# Single layers: ionisation energy, electron affinity and minimum direct gap

Here we collect 12 single layers together with their ionisation energy, electron affinity and minimum direct gap. Every value was calculated with PBEsol, using GPAW. Before these calculations, the structures were relaxed with a different method, PBE.

| crystal | ionisation energy (eV) | electron affinity (eV) | minimum direct gap (eV) |
|---|---|---|---|
| ScBiTeSe2 | 5.954 | 5.135 | 1.0 |
| ScSb3Te6 | 5.123 | 4.295 | 1.1 |
| MgAu2SiS4 | 5.371 | 3.477 | 2.1 |
| GeBiSbTe4 | 5.140 | 4.328 | 0.5 |
| SnPbO2 | 4.430 | 1.984 | 2.6 |
| BrO3 | 8.111 | 7.188 | 0.9 |
| Bi2As2TeSe3S2 | 5.485 | 5.216 | 0.6 |
| ZnBi2Te4 | 5.119 | 4.532 | 1.0 |
| Bi2Te2O | 4.961 | 4.531 | 0.7 |
| GaGeSbSe4 | 5.157 | 4.825 | 0.4 |
| PbBi2Te4 | 5.484 | 4.551 | 1.2 |
| IO3 | 8.082 | 6.217 | 1.9 |

Crystals with a higher ionisation energy mostly have a larger electron affinity as well. MgAu2SiS4 and ZnBi2Te4 go against the tendency. Although the ionisation energy of MgAu2SiS4 is higher (5.371 eV versus 5.119 eV), its electron affinity is smaller than that of ZnBi2Te4 (3.477 eV versus 4.532 eV). The ionisation energy ranges from 4.430 eV for SnPbO2 up to 8.111 eV for BrO3. Averaged over the 4 crystals that contain oxygen, the ionisation energy is 6.396 eV, compared with 5.354 eV for the remaining crystals.